**Calculated mean nearest-neighbour distance and band gap of crystals of four elements**

For 13 crystals of four elements, the table gives mean nearest-neighbour distance and band gap. The values come from PBE+D3 calculations that I run in SIESTA. The mean atomic mass is taken from the formula, not from the calculations.

| crystal | structure | mean atomic mass (u) | mean nearest-neighbour distance (Å) | band gap (eV) |
|---|---|---|---|---|
| BiSbTe2Se | C2/m | 132.98 | 3.033 | 0.00 |
| AlGa2InSb4 | R3m | 96.04 | 2.707 | 0.00 |
| Al2In3Sb3As2 | R3m | 91.35 | 2.678 | 0.00 |
| Ga3InSb3As | Amm2 | 95.52 | 2.651 | 0.00 |
| Cd3HgTeS3 | Cm | 95.20 | 2.581 | 0.21 |
| Cd6TeSeS4 | R3 | 84.11 | 2.574 | 0.89 |
| Ga3SbAsP | Imm2 | 72.80 | 2.492 | 0.18 |
| Al2Ga2As3P | Amm2 | 56.14 | 2.440 | 1.04 |
| CsLiZnF4 | P4/mmm | 40.17 | 2.184 | 4.14 |
| Cs5Rb6NaO12 | Pmm2 | 58.01 | 2.181 | 1.56 |
| Li4CS6O | P31m | 20.68 | 2.051 | 0.00 |
| Si2GeSnO8 | Pmmm | 31.29 | 1.844 | 1.63 |
| ZnCdP2O6 | R3 | 33.57 | 1.700 | 1.39 |

On the whole, the band gap falls as the mean nearest-neighbour distance rises: where the mean nearest-neighbour distance is larger, the band gap tends to be smaller. Cd6TeSeS4 and Li4CS6O go against this: Cd6TeSeS4 has the larger mean nearest-neighbour distance (2.574 Å against 2.051 Å), yet its band gap is larger, 0.89 eV against 0.00 eV. The crystals that contain antimony (5 of them) have a mean band gap of 0.04 eV, the others one of 1.36 eV.